## Band gaps for a set of crystals that contain nitrogen

The following table collects the calculated band gaps of 8 crystals that contain nitrogen. The calculations were carried out in Elk 10.4.9 at the WC level. Before these calculations, the structures were relaxed with PBE. Mean atomic masses are included for reference. They are fixed by the formula and are not calculated quantities.

```json
[
  {"crystal": "BN", "structure": "wurtzite", "band gap (eV)": 5.05, "mean atomic mass (u)": 12},
  {"crystal": "GaN", "structure": "NiAs type", "band gap (eV)": 0.96, "mean atomic mass (u)": 42},
  {"crystal": "TiPbN2", "structure": "R-3m", "band gap (eV)": 0.00, "mean atomic mass (u)": 71},
  {"crystal": "ScInN2", "structure": "P3m1", "band gap (eV)": 1.30, "mean atomic mass (u)": 47},
  {"crystal": "NbN", "structure": "I4_1md", "band gap (eV)": 0.29, "mean atomic mass (u)": 53},
  {"crystal": "Hf2TiN3", "structure": "I4/mmm", "band gap (eV)": 0.00, "mean atomic mass (u)": 74},
  {"crystal": "Ga3AlN4", "structure": "P-43m", "band gap (eV)": 2.09, "mean atomic mass (u)": 37},
  {"crystal": "TiNbVN3", "structure": "P3m1", "band gap (eV)": 0.00, "mean atomic mass (u)": 39}
]
```

The mean atomic mass and the band gap tend to move in opposite directions across the table. The tendency does not hold for ScInN2 and TiNbVN3. With a mean atomic mass of 47 u, ScInN2 exceeds TiNbVN3 (39 u), but the band gap of ScInN2, 1.30 eV, is larger than that of TiNbVN3, 0.00 eV. The mean band gap is 0.00 eV over the 3 crystals that contain titanium and 1.94 eV over the remaining ones.